Overview of distance to the site's neighbours and gap between filled and empty levels for point defects in crystals that contain oxygen

Here we collect 6 point defects in crystals that contain oxygen and their distance to the site's neighbours and gap between filled and empty levels. Every value was calculated with SCAN+rVV10, using VASP 6.6.1.

```
crystal  crystal structure                      defect  mean distance to neighbours (Å)  gap between filled and empty levels (eV)
WO3                 P6/mmm                    11.1% Ag                             1.95                                      0.00
MgMoO4                P2/c  Ag-doped, cell of 24 atoms                             2.20                                      0.00
SnO2              P4_2/mnm  Si-doped, cell of 24 atoms                             2.21                                      0.23
AlAgO2            P6_3/mmc                     6.25% S                             2.24                                      1.85
SrBi2O4               C2/m  Cd-doped, cell of 28 atoms                             2.21                                      0.84
Pb3O4                 Pbam   P-doped, cell of 28 atoms                             1.75                                      0.00
```

There is a rough trend that the distance to the site's neighbours is larger where the gap between filled and empty levels is larger.